Table of shear modulus, bulk modulus and volume per atom, crystals of four elements

This table covers 7 crystals of four elements. The columns give shear modulus, bulk modulus and volume per atom, calculated with SevenNet-l3i5 in SevenNet. The mean atomic mass is not a calculated result. It follows from the formula.

```
crystal     structure  shear modulus (GPa)  bulk modulus (GPa)  mean atomic mass (u)  volume per atom (Å³)
Ca9Ge2SnO3      P-3m1                 34.7                  61                  44.8                  21.8
TiVSi2Ge2        F222                 71.5                 135                  50.0                  14.3
Al6Sb3As2P         Cm                 24.3                  57                  59.0                  26.5
Ba2HfGeO6      P4/mmm                100.4                 152                  62.2                  13.8
La2HSe2F        P-6m2                 39.0                  74                  76.0                  20.6
W2MoSi4Ge2       Imm2                 94.4                 218                  80.1                  14.3
NbPt4W6Mo          Pm                 41.1                 284                 172.7                  16.1
```

Sorted by shear modulus, the crystals show a mostly falling volume per atom. A crystal with a higher shear modulus usually has a smaller volume per atom. Ba2HfGeO6 has the highest shear modulus in the table, 100.4 GPa. The lowest shear modulus belongs to Al6Sb3As2P, with 24.3 GPa. Split the table by whether the crystals contain germanium. The 4 that do have a mean shear modulus of 75.2 GPa. The others have a mean of 34.8 GPa.

Whether all these crystals can be made is not shown by this kind of calculation. Some are known only on paper.